For this exercise, 10 crystals of space group P3m1 were calculated with RPBE in ABINIT, and the table gives their minimum direct gaps. Before these calculations, the structures were relaxed with a different method, PBEsol. Keep in mind that the mean atomic mass needs no calculation of this kind, since the formula alone fixes it.

```
crystal     mean atomic mass (u)  minimum direct gap (eV)
Y2Sc3GaN6                   38.9                      1.1
Al3SbP2                     44.1                      0.8
SiC                         20.0                      2.9
Y2Sc3InN6                   42.6                      1.2
SiSnC2                      42.7                      1.8
Al3InN4                     31.5                      1.6
Ga3InN4                     47.5                      0.9
Al3SbAs2                    58.8                      0.7
SiGe                        50.4                      0.9
MgCd3TeSe3                  90.8                      0.9
```

Looking down the minimum direct gap column, the largest value belongs to SiC (2.9 eV) and the smallest to Al3SbAs2 (0.7 eV). Here the minimum direct gap and the mean atomic mass tend to move in opposite directions. Not every pair follows this. Although SiSnC2 has a larger minimum direct gap than Y2Sc3GaN6 (1.8 eV against 1.1 eV), its mean atomic mass is higher (42.7 u against 38.9 u). A mean minimum direct gap of 1.9 eV is found for the 3 crystals that contain silicon, and one of 1.0 eV for the rest.